Formation energy, density and mean nearest-neighbour distance for crystals that contain bromine

For 18 crystals that contain bromine I ran PET-OMat-S calculations in UPET. The table shows the resulting formation energy, density and mean nearest-neighbour distance. The mean atomic mass column comes straight from the chemical formula, not from the calculations.

| crystal | structure | formation energy (eV/atom) | density (g/cm³) | mean nearest-neighbour distance (Å) | mean atomic mass (u) |
|---|---|---|---|---|---|
| Li2BrCl | Pmc2_1 | -1.8330 | 2.3 | 2.4266 | 32.31 |
| ScAlBr2Cl4 | P-1 | -1.7489 | 3.1 | 2.4186 | 46.69 |
| MgCuPBr | P4/mmm | -0.2571 | 4.4 | 2.5878 | 49.68 |
| Li2CuBr3 | P-3m1 | -1.1509 | 4.3 | 2.7195 | 52.86 |
| TiBrCl | P4/nmm | -1.1028 | 4.0 | 2.7995 | 54.41 |
| K2CuBr2Cl | P3m1 | -1.3007 | 3.2 | 2.9562 | 56.17 |
| NaAgBrCl | R3m | -1.1514 | 4.2 | 2.8509 | 61.55 |
| NbBrN | Cmmm | -0.5757 | 5.8 | 2.2574 | 62.27 |
| CsLiBrCl | P4/nmm | -1.9110 | 3.3 | 2.7249 | 63.80 |
| Cs2NiBrCl5 | I4mm | -1.3354 | 3.3 | 2.5952 | 64.63 |
| Cu2Br3 | R-3c | -0.3760 | 5.5 | 2.6002 | 73.36 |
| RbVBr3 | P6_3/mmc | -1.3509 | 3.8 | 2.8762 | 75.22 |
| Cs2Sn2IBr4Cl | P4/mmm | -1.3620 | 3.9 | 3.1550 | 98.52 |
| Cs3BiSbBr9 | P3m1 | -1.3764 | 4.1 | 3.0633 | 103.47 |
| InTlAsBr | Fmmm | -0.3474 | 6.4 | 2.9057 | 118.51 |
| Cs2Au2IBr5 | Fmm2 | -1.0131 | 5.1 | 2.8165 | 118.62 |
| RbPbI2Br | P4/mmm | -1.1718 | 4.3 | 3.3435 | 125.27 |
| Au2BrCl | P3m1 | -0.0040 | 7.7 | 2.4320 | 127.32 |

Crystals with a higher density mostly have a higher formation energy as well, though not in every case. It doesn't hold for every pair. For Cs3BiSbBr9 I get a density of 4.1 g/cm³ and a formation energy of -1.3764 eV/atom, for K2CuBr2Cl a density of 3.2 g/cm³ and a formation energy of -1.3007 eV/atom, so Cs3BiSbBr9 has the higher density but its formation energy is lower. I get the highest density for Au2BrCl, 7.7 g/cm³, and the lowest density for Li2BrCl, 2.3 g/cm³. I get a mean density of 3.3 g/cm³ for the 3 crystals that contain lithium and 4.6 g/cm³ for all others.